**Outward shift of the neighbours, maximum shift of a host atom and gap between filled and empty levels of point defects in crystals that contain gallium**

In this example, 8 point defects in crystals that contain gallium are compared. Their outward shift of the neighbours, maximum shift of a host atom and gap between filled and empty levels were calculated with PBEsol, using VASP.

| crystal | crystal structure | defect | mean outward shift of neighbours (Å) | max. shift of a host atom (Å) | gap between filled and empty levels (eV) |
|---|---|---|---|---|---|
| Ga4InAs5 | R3m | As vacancy (site 2 of 5), cell of 29 atoms | −0.34 | 0.49 | 0.00 |
| AlGa5As2P4 | P3m1 | P vacancy (site 4 of 4), cell of 35 atoms | −0.21 | 0.35 | 0.00 |
| Ga3InAsP3 | P3m1 | As vacancy, cell of 31 atoms | −0.13 | 0.22 | 0.00 |
| AlGa2Sb3 | Imm2 | Ga-on-Al antisite, cell of 30 atoms | −0.02 | 0.02 | 0.34 |
| Sr2GaSbO6 | P4/mbm | O vacancy (next to 1 Ga and 1 Sb), cell of 39 atoms | 0.01 | 0.16 | 1.66 |
| GaInO3 | P6_3/mmc | In-on-Ga antisite, cell of 30 atoms | 0.13 | 0.15 | 1.53 |
| AlGa2In3N6 | P3m1 | In-on-Ga antisite (site 2 of 2), cell of 36 atoms | 0.16 | 0.16 | 0.43 |
| GaInN2 | R3m | In-on-Ga antisite, cell of 28 atoms | 0.16 | 0.16 | 0.16 |

- A mean gap between filled and empty levels of 0.00 eV is found for the 3 crystals that contain arsenic, and one of 0.82 eV for all the others.
- It can be seen that maximum shift of a host atom and gap between filled and empty levels mostly run in opposite directions: the crystals with a larger maximum shift of a host atom usually have a smaller gap between filled and empty levels.
- Not all crystals follow the trend, as the O vacancy in Sr2GaSbO6 and the Ga-on-Al antisite in AlGa2Sb3 show. The maximum shift of a host atom is larger for the O vacancy in Sr2GaSbO6 (0.16 Å versus 0.02 Å), but the gap between filled and empty levels of the O vacancy in Sr2GaSbO6, 1.66 eV, is larger than that of the Ga-on-Al antisite in AlGa2Sb3, 0.34 eV.